On the Grüneisen parameter and longitudinal speed of sound of crystals that contain silicon

This table holds calculated Grüneisen parameter and longitudinal speed of sound for 12 crystals that contain silicon, obtained with PET-OMAD-S in UPET.

| crystal | Grüneisen parameter at 300 K | longitudinal speed of sound (km/s) |
|---|---|---|
| Si2As2O (Cmc2_1) | 0.130 | 4.532 |
| NiPt3Si8 (Pm-3m) | 1.914 | 4.838 |
| HfSi (Cmcm) | 1.692 | 4.924 |
| WSi (WC type) | 2.676 | 5.382 |
| HfSi2 (Cmcm) | 1.494 | 5.569 |
| SiGe (P-6m2) | 0.407 | 5.896 |
| TiNiRuSi2 (I-4m2) | 1.857 | 6.413 |
| ZrSi (Cmcm) | 1.589 | 6.606 |
| Si3Ge (P3m1) | 0.263 | 6.791 |
| Co4Si3Ge (R3) | 1.864 | 6.921 |
| MgSiS3 (R-3) | 1.228 | 7.154 |
| Y2Si2O7 (C2/m) | 0.267 | 7.380 |

No clear relation between longitudinal speed of sound and Grüneisen parameter showed up in this table. The longitudinal speed of sound ranged from 4.532 km/s for Si2As2O to 7.380 km/s for Y2Si2O7.